We calculated the density and mean nearest-neighbour distance of 9 crystals of space group R3m that contain cobalt. The method was EAM. The program was LAMMPS. The results are collected in the table below. One column is different from the others. The mean atomic mass comes from the formula, not from the calculations.

| crystal | mean atomic mass (u) | density (g/cm³) | mean nearest-neighbour distance (Å) |
|---|---|---|---|
| FeCoNi2 | 58 | 8.5 | 2.44 |
| CoNi2Pd4Pt | 100 | 12.2 | 2.61 |
| Co2NiCu | 60 | 8.9 | 2.50 |
| FeCoNiPd | 70 | 9.4 | 2.53 |
| CoNi4Pd8Pt3 | 108 | 13.0 | 2.62 |
| Co2NiPd2 | 78 | 10.1 | 2.55 |
| Zr3AlCo8 | 64 | 7.8 | 2.57 |
| Co3Ni2Pt3 | 110 | 14.5 | 2.55 |
| Co3Ni2Pd2 | 72 | 9.7 | 2.54 |

There is a tendency in the table. Crystals with a higher mean atomic mass generally show a larger mean nearest-neighbour distance. It holds for most crystals, but not necessarily for all. Not every crystal follows this trend. Compare Co3Ni2Pt3 with CoNi2Pd4Pt. Co3Ni2Pt3 has the higher mean atomic mass of the two, 110 u against 100 u. Yet its mean nearest-neighbour distance is smaller, 2.55 Å against 2.61 Å. Which crystal has the largest mean nearest-neighbour distance? The answer is CoNi4Pd8Pt3, with 2.62 Å. The smallest mean nearest-neighbour distance is found for FeCoNi2, with 2.44 Å.